### Calculated elastic constant C13, bulk modulus, band gap and minimum optical phonon frequency of crystals of three elements

The table below collects the elastic constant C13, bulk modulus, band gap and minimum optical phonon frequency of 13 crystals of three elements, all of them calculated with PBEsol in GPAW.

```
crystal,C13 (GPa),bulk modulus (GPa),band gap (eV),min. optical phonon at Γ (cm⁻¹)
BaLiBi (P6_3/mmc),18.86,29.76,0.4,53.19
ZrHgS3 (R-3c),64.76,87.50,0.6,23.12
AlIn5P6 (P-4m2),55.97,71.00,0.9,48.42
NbAlCo2 (P4/mmm),159.64,210.79,0.0,166.89
KCdBi (P4/nmm),12.81,21.85,0.0,24.02
NiRuSi4 (P4/mmm),157.24,170.88,0.0,130.57
MgSn2Br6 (P-31m),28.54,33.19,1.6,22.53
Cu2BrCl (P3m1),46.24,57.06,0.5,32.03
K6SeS2 (I4/mmm),12.10,19.65,2.3,56.99
ScTaO4 (I4_1md),144.04,215.93,3.2,87.08
PbSnS2 (R-3m),47.30,60.46,0.0,48.02
Ta2NbC3 (P-3m1),219.01,337.00,0.0,110.76
In4SbP3 (I-42m),47.93,60.60,0.2,53.75
```

The bulk modulus and the elastic constant C13 tend to go together: where the bulk modulus is higher, the elastic constant C13 is mostly higher as well. The tendency does not hold everywhere. Compared with NbAlCo2, ScTaO4 has the higher bulk modulus (215.93 GPa against 210.79 GPa) but an elastic constant C13 that is lower, 144.04 GPa against 159.64 GPa. Of the crystals listed, Ta2NbC3 has the highest bulk modulus, 337.00 GPa, and K6SeS2 the lowest, at 19.65 GPa.